Calculated lattice parameter a and density of crystals of space group Pmm2 that contain arsenic

This page collects calculated lattice parameter a and density for 19 crystals of space group Pmm2 that contain arsenic. The calculations were carried out in the unnamed code at the PBEsol level.

| crystal | a (Å) | density (g/cm³) |
|---|---|---|
| CaMnAsBr | 4.1847 | 4.415 |
| GaIn3Sb3As | 4.4586 | 5.643 |
| InSbAsP | 3.9590 | 6.356 |
| AlGa3As3P | 3.9713 | 4.629 |
| CaTiAsBr | 4.1717 | 4.491 |
| CaHfAsBr | 4.0619 | 6.929 |
| YAlAsP | 4.0749 | 3.505 |
| AlGa3SbAsP2 | 4.0064 | 4.521 |
| Na4Fe4As3P | 3.8352 | 4.721 |
| CaTiAsCl | 4.3729 | 3.633 |
| Ga4SbAs2P | 4.0406 | 5.177 |
| Ni4SbAs2P | 3.6276 | 7.841 |
| CaVAsBr | 4.5619 | 4.245 |
| TaWMo2As4 | 3.3247 | 11.020 |
| NaScBi2As2 | 3.8101 | 7.008 |
| CaTiAsI | 4.3620 | 3.938 |
| Ga4SbAs2N | 3.8540 | 5.729 |
| AlInAsN | 3.4295 | 5.287 |
| Li2Mg2BiAs | 4.0529 | 4.818 |

A tendency can be seen for the lattice parameter a to be smaller in crystals whose density is higher. An exception is found for CaHfAsBr and Na4Fe4As3P: the density of CaHfAsBr is higher (6.929 g/cm³ against 4.721 g/cm³), yet its lattice parameter a is larger (4.0619 Å against 3.8352 Å). No steady trend in density is found down the group in the series CaTiAsCl 3.633 g/cm³, CaTiAsBr 4.491 g/cm³, CaTiAsI 3.938 g/cm³. Among the listed crystals, the density is highest for TaWMo2As4, at 11.020 g/cm³, and lowest for YAlAsP, at 3.505 g/cm³. The mean density is 4.021 g/cm³ for the 3 crystals that contain titanium and 5.740 g/cm³ for all others.